# Longitudinal speed of sound, Young's modulus, Poisson's ratio and minimum optical phonon frequency of crystals that contain gallium

I calculated the longitudinal speed of sound, Young's modulus, Poisson's ratio and minimum optical phonon frequency of 10 crystals that contain gallium with PET-OMat-S. The program used was UPET. The results are collected in the table.

| crystal | structure | longitudinal speed of sound (km/s) | Young's modulus (GPa) | Poisson's ratio | min. optical phonon at Γ (cm⁻¹) |
|---|---|---|---|---|---|
| AlGaB2N4 | Pm | 9.781 | 323 | 0.2699 | 188.1 |
| Al4GaN5 | R3m | 9.578 | 298 | 0.2336 | 111.9 |
| ScAl2Ga3N6 | P31m | 7.965 | 235 | 0.2686 | 167.6 |
| Al2GaInN4 | P-42m | 7.639 | 243 | 0.2537 | 153.3 |
| ScAlGa2N4 | P-4m2 | 7.630 | 200 | 0.2942 | 128.1 |
| YAl2GaN4 | P-42m | 7.271 | 155 | 0.3319 | 162.3 |
| Al2GaSbP2 | Cm | 5.738 | 99 | 0.2508 | 78.6 |
| Ga4SbAs2N | Pmm2 | 4.518 | 91 | 0.2601 | 48.1 |
| La2GaIn | P4/mmm | 3.357 | 52 | 0.3220 | 70.3 |
| GaIn2Bi3 | I-4m2 | 2.793 | 39 | 0.3005 | 24.9 |

The Young's modulus ranges from 39 GPa for GaIn2Bi3 to 323 GPa for AlGaB2N4. The longitudinal speed of sound and the Young's modulus seem to rise together. There may be exceptions to this. Comparing ScAl2Ga3N6 and Al2GaInN4 shows an exception. The longitudinal speed of sound is higher for ScAl2Ga3N6 (7.965 km/s) than for Al2GaInN4 (7.639 km/s). The Young's modulus, however, is lower for ScAl2Ga3N6 (235 GPa) than for Al2GaInN4 (243 GPa). I split the table into two groups. The 7 crystals that contain aluminium have a mean Young's modulus of 222 GPa. For the rest, the mean is 61 GPa.